Values of maximum shift of a host atom and defect formation energy in point defects in crystals that contain germanium

This table covers 11 point defects in crystals that contain germanium. Their maximum shift of a host atom and defect formation energy were obtained from calculations with PBEsol in GPAW.

| crystal | crystal structure | defect | max. shift of a host atom (Å) | defect formation energy (eV) |
|---|---|---|---|---|
| Si3Ge5 | P3m1 | Kr interstitial, cell of 33 atoms | 2.44 | 4.8 |
| Si5Ge2C3 | C2 | Si vacancy (site 2 of 3), cell of 29 atoms | 1.01 | 3.7 |
| Si5Ge | Imm2 | Si vacancy (next to 4 Si), cell of 29 atoms | 0.45 | 3.5 |
| Si5Ge3 | Pmm2 | Si vacancy (site 5 of 5), cell of 31 atoms | 0.29 | 3.3 |
| Si3Ge | P2/m | Si vacancy (next to 4 Si), cell of 31 atoms | 2.11 | 2.7 |
| Si7GeSn4 | Pm | Sn vacancy (site 3 of 4), cell of 23 atoms | 0.82 | 2.4 |
| Si2Ge5Sn | P3m1 | Ge vacancy (next to 4 Si), cell of 31 atoms | 2.04 | 2.3 |
| Si3Ge13 | Cm | H interstitial, cell of 33 atoms | 0.67 | 1.0 |
| Si3GeSn2 | P3m1 | Sn-on-Ge antisite, cell of 24 atoms | 0.15 | 0.5 |
| Si3Ge7 | R3m | Li interstitial, cell of 31 atoms | 0.10 | 0.2 |
| Si2Ge9Sn | P3m1 | Sn-on-Si antisite (site 1 of 2), cell of 36 atoms | 0.18 | 0.0 |

Of all entries, the largest maximum shift of a host atom belongs to the Kr interstitial in Si3Ge5 (2.44 Å) and the smallest maximum shift of a host atom to the Li interstitial in Si3Ge7 (0.10 Å). The maximum shift of a host atom and the defect formation energy tend to rise together in this table. One departure from the trend concerns the Ge vacancy in Si2Ge5Sn and the Si vacancy in Si5Ge. The maximum shift of a host atom is 2.04 Å for the Ge vacancy in Si2Ge5Sn and 0.45 Å for the Si vacancy in Si5Ge, while the defect formation energy is 2.3 eV and 3.5 eV respectively, so the defect formation energy of the Ge vacancy in Si2Ge5Sn is lower. Likewise, the Si vacancy in Si3Ge and the Si vacancy in Si5Ge2C3 do not follow the pattern. With 2.11 Å, the Si vacancy in Si3Ge has the larger maximum shift of a host atom of the two, compared with 1.01 Å for the Si vacancy in Si5Ge2C3, yet the defect formation energy of the Si vacancy in Si3Ge (2.7 eV) is lower than that of the Si vacancy in Si5Ge2C3 (3.7 eV). The defects considered carry no charge, and the reference for their energies is exchange of atoms with the pure elements.